**Computed bulk modulus and band gap of selected crystals that contain oxygen**

The table lists the bulk modulus and band gap of 14 crystals that contain oxygen, as calculated at the optB88-vdW level with CP2K.

| crystal | bulk modulus (GPa) | band gap (eV) |
|---|---|---|
| OsO3 (ReO3 type) | 234.9 | 0.000 |
| HfO2 (rutile) | 216.1 | 4.012 |
| HfPbO3 (cubic perovskite) | 171.6 | 2.412 |
| WO3 (P4/nmm) | 168.3 | 0.565 |
| Ba2TiSnO6 (Fm-3m) | 147.2 | 2.431 |
| MgSnO3 (cubic perovskite) | 142.6 | 0.764 |
| GaAgO2 (R-3m) | 139.8 | 0.530 |
| CaSnO3 (cubic perovskite) | 139.6 | 1.203 |
| SrSnO3 (cubic perovskite) | 135.3 | 0.777 |
| Ba2HfO4 (I4/mmm) | 114.0 | 3.561 |
| InAgO2 (R-3m) | 111.5 | 0.178 |
| Ba2ZrO4 (I4/mmm) | 111.2 | 3.141 |
| LaAgO2 (R-3m) | 94.0 | 2.805 |
| AgBiO2 (R-3m) | 84.3 | 0.914 |

From the values obtained, no clear connection between the band gap and the bulk modulus is found. Descending one group in the series MgSnO3 142.6 GPa, CaSnO3 139.6 GPa, SrSnO3 135.3 GPa, with all other elements unchanged, leads to a lower bulk modulus at each step.